The table below lists the band gap and effective hole mass of 14 crystals that contain carbon, as calculated with MS2 in VASP. All structures had first been relaxed with PBEsol, and the calculations were then done on them. Note the difference in kind: the mean atomic mass comes from the formula, not from the calculations.

```
crystal    structure  band gap (eV)  mean atomic mass (u)  hole mass (mₑ)
BPC2            Pmm2           0.58                  16.5           0.260
HfTiSi2C4       P3m1           1.14                  41.3           2.038
HfSiC2        P6_3mc           1.19                  57.6           1.098
TiSiC2          P3m1           1.29                  25.0           0.407
TiSiC2           R3m           1.42                  25.0           1.447
Si4GeC5          I-4           1.76                  24.5           0.476
Si4SnC5          I-4           1.90                  29.1           0.492
Si4PbC5          I-4           2.21                  38.0           1.439
CdCO3           R-3c           3.20                  34.5           1.669
CaCdC2O6         R-3           4.04                  27.3           2.049
ZnCO3           R-3c           4.09                  25.1           1.694
MgCO3           R-3c           5.60                  16.9           3.155
CaCO3           R-3c           5.62                  20.0           2.713
Si3CO8            C2           6.38                  18.7           2.215
```

As a rule, though not always, the crystals whose effective hole mass is larger are also those whose band gap is larger. An exception is HfTiSi2C4: its effective hole mass is larger than that of Si4SnC5 (2.038 mₑ against 0.492 mₑ), yet its band gap is smaller (1.14 eV against 1.90 eV). The effective hole mass ranges from 0.260 mₑ for BPC2 to 3.155 mₑ for MgCO3.